# Table of volume per atom, formation energy and maximum atomic spin moment for crystals that contain potassium

Below are 12 crystals that contain potassium with their volume per atom, formation energy and maximum atomic spin moment. The values come from calculations with PBE+U, run in VASP. The calculations do not give the mean atomic mass. The formula does.

| crystal | structure | mean atomic mass (u) | volume per atom (Å³) | formation energy (eV/atom) | max. spin moment of an atom (μB) |
|---|---|---|---|---|---|
| K2LiCr3F12 | R-3m | 26 | 15.4 | -3.093 | 2.90 |
| K2NaV3O9 | Pm | 27 | 14.7 | -2.346 | 0.00 |
| KTiCr2F11 | C2/m | 27 | 14.8 | -3.166 | 2.91 |
| K2NaCoF6 | I4/mmm | 27 | 14.8 | -2.791 | 3.27 |
| KTi3FeO8 | Cm | 28 | 12.1 | -3.007 | 4.28 |
| K3MnF6 | P-1 | 29 | 17.4 | -2.997 | 3.82 |
| K2V2CoO7 | P-42_1m | 29 | 17.5 | -2.276 | 2.68 |
| KCr4Ni3O12 | Im-3 | 31 | 10.1 | -1.668 | 2.70 |
| KVCdF7 | Cmcm | 34 | 15.2 | -2.898 | 1.01 |
| RbK3VO4 | P-1 | 35 | 20.0 | -2.010 | 0.96 |
| RbK7Mn2O6 | C2/m | 35 | 23.3 | -1.465 | 4.43 |
| K2InFeF6 | Fm-3m | 36 | 18.4 | -2.678 | 4.37 |

There is no clear link between the volume per atom and the maximum atomic spin moment here. K2LiCr3F12 and KVCdF7 have nearly the same volume per atom, 15.4 Å³ and 15.2 Å³. Their maximum atomic spin moment differs clearly: 2.90 μB against 1.01 μB.